**Calculated distance to the site's neighbours, change in volume per atom and density of states near the Fermi level across phosphorus-doped crystals**

The values of distance to the site's neighbours, change in volume per atom and density of states near the Fermi level in the table come from r2SCAN calculations in the unnamed code on 9 phosphorus-doped crystals.

\begin{tabular}{lrrrrr}
\hline
crystal & crystal structure & defect & mean distance to neighbours (Å) & change in volume (\%) & DOS within 0.4 eV of the Fermi level (states/eV per atom) \\
\hline
Y4HfN5 & I4/m & P-doped, cell of 30 atoms & 2.5703 & 3.6 & 0.14 \\
MoN & P6\_3/mmc & P-doped, cell of 32 atoms & 2.3096 & 3.1 & 0.41 \\
BaZnPdSb2 & P4/nmm & P-doped, cell of 30 atoms & 2.5071 & -1.6 & 0.28 \\
Re2C & P6\_3/mmc & P-doped, cell of 24 atoms & 2.2654 & 2.9 & 0.26 \\
TiTa3C4 & Pm-3m & P-doped, cell of 32 atoms & 2.3985 & 3.2 & 0.30 \\
TaSiC2 & P3m1 & P-doped, cell of 48 atoms & 2.1898 & 2.1 & 0.14 \\
Sc3InO & Pm-3m & P-doped, cell of 35 atoms & 2.4087 & 4.2 & 0.68 \\
ReB2 & P6\_3/mmc & P-doped, cell of 24 atoms & 1.9824 & 2.9 & 0.16 \\
Sn & diamond & P-doped, cell of 32 atoms & 2.6733 & -1.0 & 0.12 \\
\hline
\end{tabular}

P-doped Sn shows the largest distance to the site's neighbours in the table (2.6733 Å), while P-doped ReB2 shows the smallest (1.9824 Å). The distance to the site's neighbours does not follow the density of states near the Fermi level in any clear way here.